Computed band gaps of crystals that contain sulfur

The table lists the band gaps of 14 crystals that contain sulfur, calculated with r2SCAN+D3(BJ) in GPAW. The structures are relaxed with PBE+D3(BJ) first and then used as they are. The mean atomic mass does not come from the calculations. It follows directly from the formula.

| crystal | structure | band gap (eV) | mean atomic mass (u) |
|---|---|---|---|
| Al2SeS | P6_3mc | 1.53 | 41.25 |
| GeS2 | Ibam | 1.99 | 45.58 |
| As2S3 | P-1 | 1.79 | 49.20 |
| Ge4SeS7 | P3m1 | 0.00 | 49.49 |
| GaS | NiAs type | 0.00 | 50.89 |
| Ge2SeS3 | Cm | 1.65 | 53.40 |
| SeS | P1 | 1.28 | 55.52 |
| GaCuSb2S5 | P3m1 | 0.00 | 59.68 |
| Ge2Se3S | Cm | 1.11 | 69.04 |
| Al2In4Se3S3 | Cm | 1.57 | 70.53 |
| SbSBr | Pnma | 1.91 | 77.91 |
| GaIn2Se2S | Cm | 1.01 | 81.56 |
| Bi2S2O | P4/nmm | 1.05 | 99.62 |
| Bi2S3 | C2/m | 1.34 | 102.83 |

These results do not tie the mean atomic mass to the band gap in any consistent way. Averaged over the 3 crystals that contain gallium, the band gap is 0.34 eV. The other crystals average 1.38 eV.